Calculated density of states near the Fermi level, surface energy and mean nearest-neighbour distance across films with (11-20) faces

Calculations with PBEsol in Quantum ESPRESSO supply the density of states near the Fermi level, surface energy and mean nearest-neighbour distance of the 15 films with (11-20) faces gathered in the following table.

```
crystal,crystal structure,film,DOS within 0.2 eV of the Fermi level (states/eV per atom),surface energy (J/m²),mean nearest-neighbour distance (Å)
TiB2(11-20),P6/mmm,7.5 Å,0.45,4.4,1.9209
TaVN2(11-20),P-6m2,7.1 Å,0.41,3.3,2.0224
TiMoC(11-20),P3m1,6.0 Å,0.89,3.4,2.0374
ZrTiC(11-20),R3m,4.8 Å,1.09,2.8,2.0833
Ti4AlCoN2(11-20),P-6m2,7.3 Å,0.77,2.3,2.1288
Zr2Ti2C3N(11-20),R-3m,4.7 Å,0.43,3.4,2.1442
ZrHf2CN(11-20),R3m,9.7 Å,0.69,2.8,2.1493
CoNiSi4(11-20),R-3m,3.8 Å,0.50,1.7,2.2781
NiSe(11-20),R3m,9.8 Å,0.52,0.7,2.3177
Al2Co(11-20),CdI2 type,6.9 Å,0.80,1.8,2.3744
PdS(11-20),NiAs type,5.4 Å,0.59,0.6,2.3954
AlAu2Sn(11-20),P-6m2,4.1 Å,0.41,0.7,2.5943
ZrHfRu2Sb2(11-20),R3m,8.8 Å,0.84,1.6,2.5967
HfAs(11-20),P6_3/mmc,3.8 Å,0.53,1.2,2.6195
Zr4AlPb(11-20),P-6m2,7.5 Å,1.09,1.6,2.8750
```

Between TiB2(11-20) and Zr4AlPb(11-20) lies the full spread in mean nearest-neighbour distance, from 1.9209 Å to 2.8750 Å. As a rule, the mean nearest-neighbour distance tends to be smaller where the surface energy is higher. For Zr4AlPb(11-20), the surface energy of 1.6 J/m² exceeds the 0.6 J/m² of PdS(11-20), yet its mean nearest-neighbour distance is larger, 2.8750 Å against 2.3954 Å, contrary to the trend.